## Results for films with (0001) faces: density of states near the Fermi level, surface energy and work function

The density of states near the Fermi level, surface energy and work function of 8 films with (0001) faces were computed in ABINIT at the PBE level and are listed here.

| crystal | crystal structure | film | DOS within 0.2 eV of the Fermi level (states/eV per atom) | surface energy (J/m²) | work function (eV) |
|---|---|---|---|---|---|
| Ti(0001) | hcp | 16.2 Å | 1.437 | 1.950 | 4.42 |
| Ir2Ru(0001) | CdI2 type | 13.4 Å | 1.090 | 2.046 | 5.28 |
| Ru(0001) | hcp | 17.2 Å | 1.019 | 2.646 | 4.97 |
| In(0001) | R-3m | 9.8 Å | 0.515 | 0.331 | 3.96 |
| Pb(0001) | hcp | 5.8 Å | 0.500 | 0.197 | 3.66 |
| Al2Cu(0001) | CdI2 type | 18.7 Å | 0.396 | 1.186 | 4.23 |
| LiAg2(0001) | P-3m1 | 6.8 Å | 0.319 | 0.565 | 4.18 |
| Ag(0001) | hcp | 12.0 Å | 0.296 | 0.755 | 4.42 |

In most pairs, the crystal with the higher surface energy also has the larger work function. Ru(0001) and Ir2Ru(0001) run against this tendency: Ru(0001) has the higher surface energy (2.646 J/m² against 2.046 J/m²), yet its work function is smaller, 4.97 eV against 5.28 eV. The largest work function in the table belongs to Ir2Ru(0001), at 5.28 eV, and the smallest to Pb(0001), at 3.66 eV.